We begin with a table of 10 crystals of four elements and their longitudinal speed of sound, elastic constant C11 and Young's modulus. The values come from calculations with MACE-MPA-0, carried out in MACE.

```
crystal     structure  longitudinal speed of sound (km/s)  C11 (GPa)  Young's modulus (GPa)
SrTiAl2O6      P4/mmm                                 8.3        326                    263
SrCaHf2O6       Fm-3m                                 6.5        342                    238
FeNi5PdRe      P4/mmm                                 5.4        282                    236
TaNbAg2O6         R-3                                 5.8        267                    183
LaGdSO2          P3m1                                 5.2        167                    137
MgIn4CdO8       F-43m                                 5.6        171                    133
TiAlCuRh         P4mm                                 5.5        201                    123
YPbPS          P4/mmm                                 4.4        111                     88
YBi2ClO4       P4/mmm                                 3.8        162                     71
BeCdSn2As4      I-42m                                 4.1         80                     59
```

If we compare the Young's modulus with the elastic constant C11, we see a general tendency for a higher Young's modulus to come with a higher elastic constant C11. An exception is LaGdSO2. Its Young's modulus (137 GPa) is higher than that of TiAlCuRh (123 GPa), while its elastic constant C11 (167 GPa) is lower than that of TiAlCuRh (201 GPa). The Young's modulus ranges from 59 GPa for BeCdSn2As4 to 263 GPa for SrTiAl2O6.